Gathered in the table are 14 crystals that contain arsenic, together with their effective electron mass, effective hole mass and minimum direct gap as calculated with GPAW using r2SCAN. Structural relaxation preceded the calculations and was performed with PBEsol. Only the mean atomic mass is independent of the calculations, being determined by the formula alone.

| crystal | structure | electron mass (mₑ) | mean atomic mass (u) | hole mass (mₑ) | minimum direct gap (eV) |
|---|---|---|---|---|---|
| CsSr2AsCl2 | P-6m2 | 0.366 | 75.66 | 0.90 | 0.754 |
| GaAsP2Se6 | P2_1 | 0.709 | 68.04 | 0.65 | 0.581 |
| Al4SbAsP2 | Pmm2 | 0.276 | 45.82 | 0.37 | 1.025 |
| Li5AsO | F-43m | 0.149 | 17.95 | 0.32 | 0.898 |
| Al2AsP | F-43m | 0.317 | 39.96 | 0.31 | 1.767 |
| Al2SbAs | P3m1 | 0.136 | 62.66 | 0.27 | 0.779 |
| B4SbAsP2 | Pmm2 | 0.299 | 37.73 | 0.25 | 0.915 |
| AlIn2AsP2 | P3m1 | 0.101 | 65.58 | 0.21 | 1.180 |
| Ga2InAsP2 | P3m1 | 0.096 | 65.19 | 0.17 | 1.186 |
| AlIn3As2P2 | Cm | 0.083 | 72.90 | 0.17 | 1.107 |
| Ga4As3P | Pc | 0.081 | 66.83 | 0.15 | 1.342 |
| In4AsP3 | Cm | 0.059 | 78.39 | 0.14 | 0.801 |
| AlGa2InAs4 | Pm | 0.062 | 72.62 | 0.14 | 1.036 |
| BaNaAs | P-6m2 | 0.111 | 78.41 | 0.13 | 0.458 |

The data suggest that the effective electron mass is generally larger in crystals whose effective hole mass is larger. A counterexample is provided by AlIn3As2P2, whose effective hole mass is larger than that of BaNaAs (0.17 mₑ against 0.13 mₑ) while its effective electron mass is smaller (0.083 mₑ against 0.111 mₑ). The comparison of Al4SbAsP2 with Al2AsP also breaks the pattern: with 0.37 mₑ against 0.31 mₑ, Al4SbAsP2 has the larger effective hole mass of the two, while its effective electron mass (0.276 mₑ) is smaller than that of Al2AsP (0.317 mₑ). At one end of the range of effective hole masses stands CsSr2AsCl2 with 0.90 mₑ, at the other BaNaAs with 0.13 mₑ. The 5 crystals that contain indium have a mean effective hole mass of 0.17 mₑ, compared with 0.37 mₑ for the remainder.